For 13 crystals of space group Pm, the formation energy and minimum direct gap below were calculated with PBEsol in Quantum ESPRESSO. Mean atomic mass comes from the formula, not from the calculations.

```
crystal     mean atomic mass (u)  formation energy (eV/atom)  minimum direct gap (eV)
AlGa2BAs4                  59.62                      -0.142                      0.2
ZnGa2SnN4                  47.45                      -0.297                      0.3
SiGe                       50.36                       0.016                      0.4
Cd4Se3S                    89.83                      -0.570                      0.6
YSc2Ga3N6                  39.34                      -1.033                      1.2
Rb2S3N2O3                  34.31                      -0.538                      1.2
Zn4Se3S                    66.31                      -0.694                      1.4
Si5PbN8                    32.83                      -0.747                      1.7
InAlN2                     42.45                      -0.469                      1.8
Y2Al3Ga3N8                 36.25                      -1.062                      2.5
ScAl3Ga4N8                 32.30                      -1.048                      2.7
LiScNbBiO6                 44.98                      -2.467                      3.0
Al2GaBN4                   23.82                      -1.034                      3.7
```

The formation energy tends to be lower where the minimum direct gap is larger. Compare InAlN2 and YSc2Ga3N6: the minimum direct gap is 1.8 eV against 1.2 eV, the formation energy -0.469 eV/atom against -1.033 eV/atom, so InAlN2 combines a larger minimum direct gap with a formation energy that is higher. Another pair runs against the tendency: Al2GaBN4 has the larger minimum direct gap (3.7 eV, against 2.5 eV for Y2Al3Ga3N8) but the higher formation energy (-1.034 eV/atom, against -1.062 eV/atom).